Here are 14 films with (0001) faces. The columns show work function and mean nearest-neighbour distance. These are calculated values. The method is PBEsol, and the program is VASP.

| crystal | crystal structure | film | work function (eV) | mean nearest-neighbour distance (Å) |
|---|---|---|---|---|
| Mg3Sn(0001) | P6_3/mmc | 15.6 Å | 3.736 | 3.107 |
| BaSn3(0001) | P6_3/mmc | 5.4 Å | 2.975 | 3.193 |
| MoPb2(0001) | P6_422 | 10.1 Å | 3.731 | 2.724 |
| Pb(0001) | hcp | 17.9 Å | 3.842 | 3.417 |
| NbGe2(0001) | P6_222 | 9.0 Å | 4.260 | 2.628 |
| NiPdPt(0001) | – | 13 Å, Pd at the surface | 5.138 | 2.566 |
| Co(0001) | hcp | 15.8 Å | 5.118 | 2.406 |
| MoSi2(0001) | P6_222 | 4.4 Å | 4.316 | 2.498 |
| Li(0001) | – | 10 Å, Li at the surface | 3.388 | 2.983 |
| Rh(0001) | hcp | 10.8 Å | 5.364 | 2.638 |
| NbSi2(0001) | P6_422 | 4.4 Å | 4.402 | 2.564 |
| Pr(0001) | – | 8 Å, Pr at the surface | 3.435 | 3.114 |
| AlCo2(0001) | – | 7 Å, Co at the surface | 4.807 | 2.421 |
| Ag3Au(0001) | – | 9 Å, Ag at the surface | 4.683 | 2.857 |

Rh(0001) has the largest work function in the table, at 5.364 eV. BaSn3(0001) has the smallest, at 2.975 eV. Compare the work function with the mean nearest-neighbour distance. Crystals with a larger work function mostly have a smaller mean nearest-neighbour distance. This is a tendency, not a rule.

Pb(0001) and Li(0001) break this trend. Pb(0001) has the larger work function of the two, 3.842 eV against 3.388 eV. Yet its mean nearest-neighbour distance is larger: 3.417 Å against 2.983 Å. Rh(0001) and MoSi2(0001) break the tendency too. Rh(0001) has the larger work function, with 5.364 eV against 4.316 eV. Yet its mean nearest-neighbour distance is larger. It is 2.638 Å, against 2.498 Å for MoSi2(0001).